Point defects in crystals that contain germanium: distance to the site's neighbours and change in volume per atom

The table below lists the distance to the site's neighbours and change in volume per atom of 15 point defects in crystals that contain germanium, all calculated with PET-OMat-S+D3(BJ) in UPET.

| crystal | crystal structure | defect | mean distance to neighbours (Å) | change in volume (%) |
|---|---|---|---|---|
| Ge | diamond | Bi-doped, cell of 32 atoms | 2.728 | 2.7 |
| Mg8SiGe3 | Pm-3m | Bi-doped, cell of 24 atoms | 2.926 | 3.8 |
| SiGe5N8 | Pm | Se-doped, cell of 28 atoms | 2.467 | 3.1 |
| ZnIn2GeO6 | R-3 | Bi-doped, cell of 40 atoms | 2.200 | 6.4 |
| ZnGeN2 | R-3m | Mg-doped, cell of 28 atoms | 2.211 | -0.2 |
| Al4GeO8 | C2/m | Mg-doped, cell of 26 atoms | 2.048 | 2.4 |
| Co4Si3Ge | R3 | Ni-doped, cell of 32 atoms | 2.544 | 0.2 |
| Si2GeSnO8 | Pm | 12.5% F | 2.200 | 13.4 |
| Ba2Ge | Pnma | Ga-doped, cell of 24 atoms | 3.584 | 0.2 |
| Si3Ge3Sn2 | P3m1 | 12.5% In | 2.554 | -0.1 |
| CsGeI3 | R3m | 4.76% S | 2.319 | -2.6 |
| CdCu2GeS4 | Pmn2_1 | Bi-doped, cell of 32 atoms | 2.638 | 3.3 |
| SiGe | P3m1 | As-doped, cell of 36 atoms | 2.441 | 0.1 |
| NaLiSi2Ge2N6 | Cm | 8.33% C | 1.855 | 1.4 |
| SiGe2Sn3N8 | Pm | 12.5% S | 2.352 | 9.5 |

The distance to the site's neighbours ranges from 1.855 Å for NaLiSi2Ge2N6 with 8.33% C up to 3.584 Å for Ga-doped Ba2Ge. The distance to the site's neighbours does not follow the change in volume per atom in any recognisable pattern across this set. For the 3 crystals that contain oxygen, the distance to the site's neighbours averages 2.149 Å, whereas the other crystals come to 2.552 Å on average.